Single layers compared by band gap and ionisation energy

Here we compare 15 single layers by their band gap and ionisation energy. The values are not measured but calculated, with PBE+D3(BJ) in Quantum ESPRESSO 7.5. The crystal structures had been relaxed beforehand with another method, PBEsol.

| crystal | band gap (eV) | ionisation energy (eV) |
|---|---|---|
| GeSnS4 | 1.01 | 6.5 |
| InS | 1.97 | 6.4 |
| GeSnSe2S2 | 0.45 | 6.0 |
| InSe | 1.70 | 6.0 |
| GaSe | 2.13 | 5.8 |
| GeSnSe4 | 0.26 | 5.7 |
| InTe | 1.66 | 5.5 |
| As2S3 | 1.06 | 5.4 |
| GaTe | 1.54 | 5.3 |
| As2Se3 | 0.76 | 5.1 |
| CuTe2I | 0.94 | 5.1 |
| CuTe2Br | 0.92 | 5.0 |
| CuTe2Cl | 0.89 | 5.0 |
| PbO | 2.72 | 4.7 |
| As2Te3 | 0.65 | 4.7 |

In this table, band gap and ionisation energy show no clear relation to each other. The largest band gap in the table belongs to PbO, at 2.72 eV, and the smallest to GeSnSe4, at 0.26 eV. Dividing the table into the 3 crystals that contain germanium and those that do not gives mean band gap values of 0.57 eV and 1.41 eV respectively.